We tabulate the net spin moment per atom and formation energy for 9 crystals of space group P-3m1 that contain oxygen. Every entry was calculated. The method is r2SCAN, and the program is the unnamed code.

```json
[
  {"crystal": "Zn2NiO3", "net moment per atom (μB)": 0.00, "formation energy (eV/atom)": -1.397},
  {"crystal": "BaSr2Fe3O9", "net moment per atom (μB)": 0.79, "formation energy (eV/atom)": -2.248},
  {"crystal": "Mn2NiO3", "net moment per atom (μB)": 0.00, "formation energy (eV/atom)": -1.644},
  {"crystal": "Ba2SrV3O9", "net moment per atom (μB)": 0.20, "formation energy (eV/atom)": -2.979},
  {"crystal": "Ba2SrFe3O9", "net moment per atom (μB)": 0.80, "formation energy (eV/atom)": -2.219},
  {"crystal": "HfCdCu2O4", "net moment per atom (μB)": 0.02, "formation energy (eV/atom)": -1.520},
  {"crystal": "Cr2NiO3", "net moment per atom (μB)": 0.00, "formation energy (eV/atom)": -1.418},
  {"crystal": "Ba3ZrRu2O9", "net moment per atom (μB)": 0.27, "formation energy (eV/atom)": -2.571},
  {"crystal": "Gd2O3", "net moment per atom (μB)": 2.80, "formation energy (eV/atom)": -3.689}
]
```

The mean net spin moment per atom is 0.00 μB for the 3 crystals that contain nickel. It is 0.81 μB for the others. The formation energy mostly falls as the net spin moment per atom grows. A few crystals may break this pattern. Compare Ba2SrFe3O9 with Ba2SrV3O9. The net spin moment per atom is larger for Ba2SrFe3O9, at 0.80 μB against 0.20 μB. The formation energy of Ba2SrFe3O9, −2.219 eV/atom, is nevertheless higher than that of Ba2SrV3O9, −2.979 eV/atom.